The table below gives the density, band gap and density of states near the Fermi level of 13 crystals that contain gallium, as calculated with rSCAN in VASP 6.6.1. It should be understood that the mean atomic mass follows from the formula and is not a calculated result.

| crystal | density (g/cm³) | mean atomic mass (u) | band gap (eV) | DOS within 0.2 eV of the Fermi level (states/eV per atom) |
|---|---|---|---|---|
| Ga3In2Sb4P (R3m) | 5.36 | 95.68 | 0.000 | 0.054 |
| AlGaAsN (Pmm2) | 4.81 | 46.41 | 0.000 | 0.088 |
| Mg2GaTl (F-43m) | 5.92 | 80.68 | 0.000 | 0.379 |
| Li2GaPd (F-43m) | 5.71 | 47.51 | 0.000 | 0.344 |
| YGa2 (P6/mmm) | 6.08 | 76.12 | 0.000 | 0.361 |
| ScGa3 (Cu3Au type) | 6.26 | 63.53 | 0.000 | 0.416 |
| GaPd2 (P-62m) | 10.63 | 94.19 | 0.000 | 0.438 |
| Li2GaIr (F-43m) | 8.72 | 68.96 | 0.000 | 0.276 |
| TaGa3 (Cu3Au type) | 10.25 | 97.53 | 0.000 | 0.585 |
| GaAs (NiAs type) | 6.27 | 72.32 | 0.000 | 0.397 |
| GaAg2 (P-62m) | 9.46 | 95.15 | 0.000 | 0.274 |
| GaBi (rock salt) | 8.78 | 139.35 | 0.000 | 0.564 |
| Ga2SbAs3 (P3m1) | 5.04 | 81.00 | 0.000 | 0.263 |

At the upper end of the range in density stands GaPd2, with 10.63 g/cm³. At the lower end stands AlGaAsN, with 4.81 g/cm³. A tendency is apparent: the density of states near the Fermi level is mostly higher in those crystals where the density is higher. Compare GaAg2 and Mg2GaTl: the density is higher for GaAg2 (9.46 g/cm³ against 5.92 g/cm³), whereas the density of states near the Fermi level of GaAg2 is lower (0.274 states/eV per atom against 0.379 states/eV per atom). This does not follow the tendency. Li2GaIr and GaBi have nearly the same density (8.72 g/cm³ and 8.78 g/cm³) but clearly different values of density of states near the Fermi level (0.276 states/eV per atom and 0.564 states/eV per atom). Averaged over the 3 crystals that contain arsenic, the density amounts to 5.37 g/cm³. For the others, the average is 7.72 g/cm³.